The table lists the Young's modulus, transverse speed of sound and mean nearest-neighbour distance of 9 crystals that contain titanium, as calculated with optB88-vdW in VASP.

```
crystal	Young's modulus (GPa)	transverse speed of sound (km/s)	mean nearest-neighbour distance (Å)
TiN (rock salt)	466	5.952	2.1226
CaTiO3 (cubic perovskite)	273	5.287	2.0953
SrCaTi2O6 (Fm-3m)	279	5.006	2.1109
TiTaW2 (Heusler)	162	1.980	2.7786
TiPtSi (half-Heusler)	174	2.739	2.5553
TiAl (P4/mmm)	168	4.160	2.8140
TiNi3 (Cu3Au type)	233	3.354	2.5457
SrTiO3 (cubic perovskite)	284	4.776	2.1252
Li2TiAl (Heusler)	108	4.253	2.6759
```

Crystals with a larger mean nearest-neighbour distance tend to have a lower Young's modulus. An exception is found in TiN and CaTiO3: although the mean nearest-neighbour distance of TiN is larger (2.1226 Å against 2.0953 Å), its Young's modulus is higher than that of CaTiO3 (466 GPa against 273 GPa). Similarly, TiAl and Li2TiAl do not conform. The mean nearest-neighbour distance of TiAl, 2.8140 Å, is larger than the 2.6759 Å of Li2TiAl. Even so, the Young's modulus of TiAl (168 GPa) is higher than that of Li2TiAl (108 GPa). For TiN and SrCaTi2O6, the mean nearest-neighbour distance is nearly equal (2.1226 Å and 2.1109 Å), while the Young's modulus differs markedly (466 GPa and 279 GPa).